### Calculated surface energy and density of states near the Fermi level of films that contain nitrogen

We calculated the surface energy and density of states near the Fermi level of 15 films that contain nitrogen. The method was PBE, and the program was VASP.

```
crystal        crystal structure    film  surface energy (J/m²)  DOS within 0.2 eV of the Fermi level (states/eV per atom)
Ti2CN(110)                P4/mmm   8.6 Å                   1.35                                                       0.25
HfNbN2(11-20)              P-6m2   7.6 Å                   2.35                                                       0.56
TaVN2(11-20)               P-6m2   5.7 Å                   2.85                                                       0.75
BaMg2N2(110)                P2/m  10.7 Å                  −0.23                                                       0.09
Ga3AsN2(100)               I-4m2   7.0 Å                   0.67                                                       0.09
TiWN(11-20)                 P3m1   6.0 Å                   2.63                                                       0.68
Hf2CN(010)                  Pmmn   4.6 Å                   1.76                                                       0.36
ZrN(10-10)             NiAs type  11.1 Å                   2.04                                                       0.40
VN(11-20)               P6_3/mmc   4.1 Å                   2.80                                                       0.91
Hf2TiN3(001)                Immm   9.4 Å                   2.77                                                       0.55
ZrTi3N4(010)                C2/m   4.6 Å                   2.70                                                       0.56
TiMoN(100)                 I-4m2   6.4 Å                   1.82                                                       0.88
TiCrN2(110)               P4/mmm   4.2 Å                   1.17                                                       0.43
WMoN(110)                   P2/m   7.4 Å                   2.24                                                       0.65
MoN(101)                  I4/mmm   8.3 Å                   1.89                                                       0.69
```

Of all crystals here, TaVN2(11-20) has the highest surface energy. Its value is 2.85 J/m². The lowest surface energy belongs to BaMg2N2(110), with −0.23 J/m². The surface energy and the density of states near the Fermi level tend to rise together. A higher surface energy usually comes with a higher density of states near the Fermi level.

Compare Hf2TiN3(001) and TiMoN(100): surface energy 2.77 J/m² and 1.82 J/m², density of states near the Fermi level 0.55 states/eV per atom and 0.88 states/eV per atom. Here the crystal with the higher surface energy has the lower density of states near the Fermi level, against the trend. Compare ZrTi3N4(010) with MoN(101) as well. Their surface energies are 2.70 J/m² and 1.89 J/m², so the surface energy of ZrTi3N4(010) is higher. Their densities of states near the Fermi level are 0.56 states/eV per atom and 0.69 states/eV per atom. The density of states near the Fermi level of ZrTi3N4(010) is thus lower, which again goes against the trend. Compare VN(11-20) with Hf2TiN3(001). Their surface energy is close, 2.80 J/m² and 2.77 J/m². But the density of states near the Fermi level is 0.91 states/eV per atom for VN(11-20) and 0.55 states/eV per atom for Hf2TiN3(001).